The Fermi velocities shown below were computed for 8 crystals of space group Pmm2 using optB86b-vdW in VASP. The column for mean atomic mass is derived from the chemical formula rather than from the calculations.

```
crystal  mean Fermi velocity (×10⁵ m/s)  mean atomic mass (u)
TiCu2W                             3.79                    90
TiVCu2                             3.37                    56
VWC2                               2.89                    65
TiTaCu2                            3.75                    89
CaS3                              13.08                    34
FeCoNi2                            2.61                    58
CoPtW2                             4.39                   155
Ag3As                              7.20                   100
```

Knowing the mean atomic mass of a crystal in this set says little about its Fermi velocity. Among these crystals, CaS3 has the highest Fermi velocity, at 13.08 ×10⁵ m/s, while FeCoNi2 has the lowest, at 2.61 ×10⁵ m/s.